## A table of density of states near the Fermi level and net spin moment per atom for single layers

This table lists the density of states near the Fermi level and net spin moment per atom of 11 single layers. All values were calculated with r2SCAN in VASP.

```
crystal	DOS within 0.2 eV of the Fermi level (states/eV per atom)	net moment per atom (μB)
Cr2PTe2	0.3	1.1
VWSe4	0.3	0.2
MnBrO	0.3	1.3
HfVTe2Se2	0.3	0.2
CrTe2	0.4	0.9
Zn3FeBr8	0.4	0.3
VF3	0.5	0.5
CrSe2	0.6	0.8
CrS2	0.7	0.7
FeCl2	0.8	1.3
CuCl2	1.0	0.3
```

Now compare net spin moment per atom and density of states near the Fermi level. In this table there is no clear relation between them. In this table, 3 crystals contain vanadium. Their mean net spin moment per atom is 0.3 μB. The remaining crystals average 0.8 μB.